Crystals that contain tantalum: effective electron mass, effective hole mass and band gap

Here are the calculated effective electron mass, effective hole mass and band gap of 7 crystals that contain tantalum. Method: RPBE, run in SIESTA 5.4.2. The structures were relaxed beforehand with PBE. The column with mean atomic mass needs no calculation. The formula fixes it.

```
crystal     structure  electron mass (mₑ)  hole mass (mₑ)  band gap (eV)  mean atomic mass (u)
Ta2O5            Pmm2                 0.6             1.8           1.92                  63.1
LiTa2AgO6        Cmmm                 0.4             0.9           1.66                  57.3
La2ScTaO7        Cmmm                 2.1             1.5           2.74                  56.0
YTaO4            P2_1                 1.6             1.8           3.18                  55.6
Y2TaNbO8           P2                 3.5             1.9           3.54                  48.3
Ca2TaSbO6        I4/m                 0.5             0.4           1.70                  47.9
NaLiTaNbO6         R3                 1.4             3.2           3.16                  40.0
```

In most cases, the crystal with the larger band gap also has the larger effective electron mass. Not all crystals follow this. YTaO4 has a larger band gap than La2ScTaO7, 3.18 eV against 2.74 eV. Its effective electron mass, 1.6 mₑ, is still smaller than the 2.1 mₑ of La2ScTaO7. Y2TaNbO8 has the largest band gap, at 3.54 eV. LiTa2AgO6 has the smallest band gap, at 1.66 eV.